### Band gap, density and formation energy of crystals of 5 elements

To get a feel for how such data can be read, we start from a table of 11 crystals of 5 elements. Their band gap, density and formation energy were calculated with r2SCAN in the unnamed plane-wave code.

| crystal | structure | band gap (eV) | density (g/cm³) | formation energy (eV/atom) |
|---|---|---|---|---|
| Zr2Hf4Ni3Pt3Ge6 | Pmm2 | 0.469 | 10.7 | -0.935 |
| Al6NiRh3IrRu | Fmmm | 0.000 | 8.7 | -1.013 |
| Zr2Hf4TiIrSi8 | Pm | 0.000 | 8.6 | -0.750 |
| Zr2WMoSi4Ge4 | Pmm2 | 0.000 | 7.6 | -0.185 |
| Co3Ni3Sn4TeS3 | Cm | 0.000 | 7.6 | -0.207 |
| Y2Bi3SbBr2O8 | I4mm | 1.520 | 7.4 | -2.202 |
| Na4AgAu3Te2Se2 | Fmm2 | 0.000 | 7.1 | -0.559 |
| BaSrHfTiO6 | Pmmm | 2.811 | 6.8 | -3.518 |
| CaLaAgTeO6 | F-43m | 0.662 | 6.1 | -1.897 |
| GaAg2BTe2Se2 | C2 | 1.214 | 6.0 | -0.205 |
| BaSrZrTiO6 | P4/nmm | 2.857 | 5.7 | -3.504 |

The formation energy of Co3Ni3Sn4TeS3 (-0.207 eV/atom) is almost equal to that of GaAg2BTe2Se2 (-0.205 eV/atom), and yet their values of band gap are clearly apart: 0.000 eV for Co3Ni3Sn4TeS3 and 1.214 eV for GaAg2BTe2Se2. There is a clear inverse trend between the formation energy and the band gap. On the whole, the crystals with a higher formation energy show a smaller band gap. The comparison of GaAg2BTe2Se2 with Al6NiRh3IrRu goes against the trend. Although GaAg2BTe2Se2 has the higher formation energy of the two, -0.205 eV/atom rather than -1.013 eV/atom, its band gap is larger: 1.214 eV against 0.000 eV.